### Volume per atom and density of states near the Fermi level of crystals that contain carbon from calculation

The table below gives the volume per atom and density of states near the Fermi level for 9 crystals that contain carbon. All values were obtained from PBEsol calculations carried out in VASP.

```
crystal	volume per atom (Å³)	DOS within 0.2 eV of the Fermi level (states/eV per atom)
SnC (R3m)	15.927	0.1
Hf2SiC (P4/mmm)	15.408	0.2
Sc2CO (P-6m2)	13.762	0.1
SiGeC (Ima2)	13.508	0.4
RbC8 (P6/mmm)	13.287	0.2
Zr3HfCN3 (Amm2)	11.928	0.3
TiTaVC3 (I4mm)	9.960	0.4
VWC2 (R-3m)	9.550	0.5
Co3C (R-3c)	9.241	1.2
```

For the majority of entries, a crystal whose volume per atom is larger than that of another has a lower density of states near the Fermi level. This trend is not without exceptions. SiGeC has a larger volume per atom than Zr3HfCN3 (13.508 Å³ against 11.928 Å³), yet its density of states near the Fermi level is higher (0.4 states/eV per atom against 0.3 states/eV per atom).